The table below lists the surface energy, band gap and ionisation energy of 12 films that contain gallium, all calculated at the PBE level with GPAW.

```
crystal,crystal structure,film,surface energy (J/m²),band gap (eV),ionisation energy (eV)
AlGaInAs3(100),Imm2,6.2 Å,0.6,0.297,4.998
CaGa2GeTe(11-20),P6_3mc,4.2 Å,0.5,0.665,4.241
Ga2BiAs(11-20),P3m1,6.5 Å,0.3,0.292,4.648
GaP(11-20),wurtzite,5.8 Å,0.7,1.188,5.619
Ga2SbAs(11-20),R3m,4.2 Å,0.4,1.215,5.045
GaCuAsCl(010),Cc,7.9 Å,0.2,1.157,4.900
Al2GaP3(100),I-4m2,3.9 Å,0.7,2.179,5.922
GaTlTeSe(100),P4/mbm,8.5 Å,0.1,0.787,5.471
GaInBiI(10-10),P6_3mc,4.4 Å,0.1,0.504,5.002
Na2LiGaAs2(110),Cmce,13.9 Å,0.5,0.721,4.125
GaInAsN(11-20),P3m1,7.4 Å,0.0,0.322,4.591
Al3Ga2Sb3As2(010),Cm,4.3 Å,0.4,1.497,5.206
```

On the whole, crystals with a higher ionisation energy also have a larger band gap, though the tendency is not without exceptions. The tendency does not hold for AlGaInAs3(100) and Na2LiGaAs2(110). Although the ionisation energy of AlGaInAs3(100) is higher (4.998 eV as against 4.125 eV), its band gap of 0.297 eV is smaller than the 0.721 eV of Na2LiGaAs2(110). Averaged over the 3 crystals that contain indium, the band gap is 0.374 eV, compared with 1.078 eV for the others. With ionisation energies of 4.998 eV and 5.045 eV, AlGaInAs3(100) and Ga2SbAs(11-20) are hardly distinguishable in this respect, yet the band gap is 0.297 eV for the one and 1.215 eV for the other.